## Comparison of crystals that contain iron by net spin moment per atom and density of states near the Fermi level

We calculated the net spin moment per atom and density of states near the Fermi level of 7 crystals that contain iron with TPSS in VASP and list the results below.

```
crystal   structure  net moment per atom (μB)  DOS within 0.2 eV of the Fermi level (states/eV per atom)
FeO       rock salt                      2.00                                                       0.65
Fe3Si         Fm-3m                      1.23                                                       0.74
FeNi3    Cu3Au type                      1.20                                                       0.73
FeNiSb        P-62m                      0.73                                                       0.70
FeNiAs        P-62m                      0.68                                                       0.85
HfVFe2      Heusler                      0.26                                                       0.86
VBeFe2      Heusler                      0.22                                                       0.79
```

Crystals with a larger net spin moment per atom tend to have a lower density of states near the Fermi level. The trend does not hold for Fe3Si relative to FeNiSb. The net spin moment per atom is larger for Fe3Si (1.23 μB) than for FeNiSb (0.73 μB), while the density of states near the Fermi level is higher for Fe3Si (0.74 states/eV per atom) than for FeNiSb (0.70 states/eV per atom). The lowest density of states near the Fermi level, 0.65 states/eV per atom, belongs to FeO, and the highest, 0.86 states/eV per atom, to HfVFe2.